Each row of the table is one of 14 crystals of two elements. The columns give the density of states near the Fermi level and Fermi velocity from r2SCAN calculations. VASP 6.6.1 was used for all of them.

| crystal | structure | DOS within 0.2 eV of the Fermi level (states/eV per atom) | mean Fermi velocity (×10⁵ m/s) |
|---|---|---|---|
| DyAs | rock salt | 3.4 | 0.5 |
| NiMo | P4/mmm | 1.0 | 4.0 |
| TiRh3 | Cu3Au type | 0.8 | 4.3 |
| BaTl2 | P6/mmm | 0.7 | 5.8 |
| LuPt3 | Cu3Au type | 0.7 | 4.1 |
| VCo3 | Cu3Au type | 0.7 | 3.1 |
| TaS | WC type | 0.6 | 6.6 |
| PdSi | rock salt | 0.5 | 10.0 |
| MnAl2 | P4/mmm | 0.4 | 5.1 |
| Pd2Si | I4/mmm | 0.4 | 7.7 |
| TaW3 | Fm-3m | 0.4 | 7.9 |
| WP | NiAs type | 0.4 | 7.1 |
| AlPt | R-3m | 0.3 | 10.3 |
| Zn2Ge | antifluorite | 0.2 | 10.4 |

The highest density of states near the Fermi level in the table is that of DyAs. The lowest is that of Zn2Ge. Look at the density of states near the Fermi level and the Fermi velocity side by side. Where the density of states near the Fermi level is higher, the Fermi velocity is mostly lower. Compare PdSi with MnAl2. The density of states near the Fermi level of PdSi is higher, 0.5 states/eV per atom against 0.4 states/eV per atom. But the Fermi velocity of PdSi is higher, 10.0 ×10⁵ m/s against 5.1 ×10⁵ m/s.